Crystals that contain oxygen: band gap and effective hole mass

The table lists band gap and effective hole mass for 17 crystals that contain oxygen, calculated with r2SCAN in VASP. The geometries of the crystals come from an earlier relaxation with LDA. The mean atomic mass is not a result of the calculations, but follows directly from the chemical formula.

<table>
<tr><th>crystal</th><th>band gap (eV)</th><th>hole mass (mₑ)</th><th>mean atomic mass (u)</th></tr>
<tr><td>SiSe2O6 (P2_1/c)</td><td>4.7</td><td>2.6</td><td>31.3</td></tr>
<tr><td>Si2N2O (Cmc2_1)</td><td>5.7</td><td>2.5</td><td>20.0</td></tr>
<tr><td>ScGa2InO6 (P-3m1)</td><td>2.9</td><td>2.5</td><td>39.5</td></tr>
<tr><td>AlIn3O6 (R3)</td><td>2.6</td><td>2.2</td><td>46.7</td></tr>
<tr><td>MgZnGe2O6 (R3)</td><td>3.9</td><td>2.1</td><td>33.1</td></tr>
<tr><td>MgZnSi2O6 (R3)</td><td>5.7</td><td>2.1</td><td>24.2</td></tr>
<tr><td>MgZnSn2O6 (R3)</td><td>2.9</td><td>2.0</td><td>42.3</td></tr>
<tr><td>Ge2N2O (Cmc2_1)</td><td>3.4</td><td>1.5</td><td>37.9</td></tr>
<tr><td>ZrGeO4 (Pmmn)</td><td>1.9</td><td>1.4</td><td>38.0</td></tr>
<tr><td>Sc2SeO2 (I-4m2)</td><td>1.2</td><td>1.3</td><td>40.2</td></tr>
<tr><td>SrTiSnPbO6 (I-4)</td><td>3.3</td><td>1.3</td><td>55.7</td></tr>
<tr><td>SnPbBi2O6 (R3)</td><td>2.5</td><td>1.3</td><td>84.0</td></tr>
<tr><td>GaInCd3GeO8 (Cm)</td><td>1.0</td><td>1.2</td><td>51.6</td></tr>
<tr><td>BaZrSnPbO6 (Pmm2)</td><td>3.9</td><td>0.7</td><td>65.0</td></tr>
<tr><td>BaZr2PbO6 (Cmmm)</td><td>3.6</td><td>0.6</td><td>62.3</td></tr>
<tr><td>Ti2SnPbO6 (P4/mmm)</td><td>1.4</td><td>0.4</td><td>51.8</td></tr>
<tr><td>ZrTiSn2S2O4 (I4mm)</td><td>0.6</td><td>0.4</td><td>50.5</td></tr>
</table>

Averaged over the 3 crystals that contain silicon, the effective hole mass is 2.4 mₑ, while the remaining crystals average 1.4 mₑ. On the whole, effective hole mass and mean atomic mass move in opposite directions here: where the effective hole mass is larger, the mean atomic mass is mostly lower. A departure from this pattern is seen for SnPbBi2O6 and ZrTiSn2S2O4. Their effective hole masses are 1.3 mₑ and 0.4 mₑ, so SnPbBi2O6 has the larger effective hole mass, but the mean atomic masses are 84.0 u and 50.5 u, so the mean atomic mass of SnPbBi2O6 is higher. Here, too, the tendency does not hold. For AlIn3O6, the effective hole mass is larger than for Ge2N2O (2.2 mₑ and 1.5 mₑ), whereas the mean atomic mass is higher (46.7 u and 37.9 u).